I ran r2SCAN calculations in VASP for 8 crystals that contain antimony and collected their volume per atom, minimum direct gap and density in the table below.

```
crystal	volume per atom (Å³)	minimum direct gap (eV)	density (g/cm³)
Sr2GaSbO6 (Fm-3m)	12.3	1.809	6.26
Pb2SbPO6 (Fm-3m)	12.6	2.290	8.77
Ba2InSbO6 (Fm-3m)	14.3	1.582	7.06
AlBSbP (P3m1)	19.5	1.395	4.05
Ga4SbAs5 (I-4)	24.9	0.683	5.17
AlGaSbAs (R3m)	25.8	0.836	4.71
K2CuSbCl6 (Fm-3m)	26.7	1.935	2.96
Rb2Mg2SbP (P4mm)	30.4	1.602	3.39
```

Of all entries, Pb2SbPO6 comes out with the highest density (8.77 g/cm³). The lowest density is that of K2CuSbCl6, at 2.96 g/cm³. On the whole, the density is lower where the volume per atom is larger. Pb2SbPO6 and Sr2GaSbO6 go against this. Pb2SbPO6 has the larger volume per atom of the two, 12.6 Å³ compared with 12.3 Å³, but its density, 8.77 g/cm³, is higher than the 6.26 g/cm³ of Sr2GaSbO6. I checked why Pb2SbPO6 beats Sr2GaSbO6 in density when it has the larger volume per atom. Mean atomic mass is 66.31 u for Pb2SbPO6 and 46.27 u for Sr2GaSbO6, and density is mass over volume per atom, so the heavier atoms settle it. Taking only the 3 crystals that contain oxygen, I get a mean density of 7.36 g/cm³, against 4.06 g/cm³ for all other entries.